The bulk modulus, volume per atom and minimum optical phonon frequency of selected crystals that contain gallium, as calculated

What follows is a table of bulk modulus, volume per atom and minimum optical phonon frequency for 10 crystals that contain gallium, computed with GPAW at the PBE level.

\begin{tabular}{lrrr}
\hline
crystal & bulk modulus (GPa) & volume per atom (Å³) & min. optical phonon at Γ (cm⁻¹) \\
\hline
AlGaBi2 (P-4m2) & 37.4 & 33.3 & 35.9 \\
GaInBiAs (Pmm2) & 42.0 & 31.3 & 34.5 \\
Ga4BiSb3 (P-4m2) & 42.8 & 30.8 & 36.4 \\
LiGaAsI (R3m) & 31.9 & 27.9 & 37.1 \\
GaInAs2 (R3m) & 54.5 & 26.7 & 48.9 \\
AlGaSbP (Pmm2) & 61.0 & 25.3 & 76.7 \\
Sc3GaSi (Pm-3m) & 59.3 & 24.5 & -28.7 \\
AlGa5As6 (C222) & 63.5 & 23.9 & 71.7 \\
TaNbGa6 (C2/m) & 127.7 & 16.1 & 82.8 \\
GaCo2As (P2\_1) & 148.5 & 12.7 & 118.3 \\
\hline
\end{tabular}

In general, the bulk modulus follows the minimum optical phonon frequency: where the minimum optical phonon frequency is higher, the bulk modulus is usually higher too. One departure from this trend is LiGaAsI: its minimum optical phonon frequency of 37.1 cm⁻¹ is higher than that of Sc3GaSi (-28.7 cm⁻¹), yet its bulk modulus, 31.9 GPa, is lower than the 59.3 GPa of Sc3GaSi. Of all entries, GaCo2As has the highest minimum optical phonon frequency, at 118.3 cm⁻¹, while Sc3GaSi has the lowest minimum optical phonon frequency, at -28.7 cm⁻¹. In the phonon tables, a negative frequency stands for an imaginary one, and its presence means that the structure is not stable in the form given.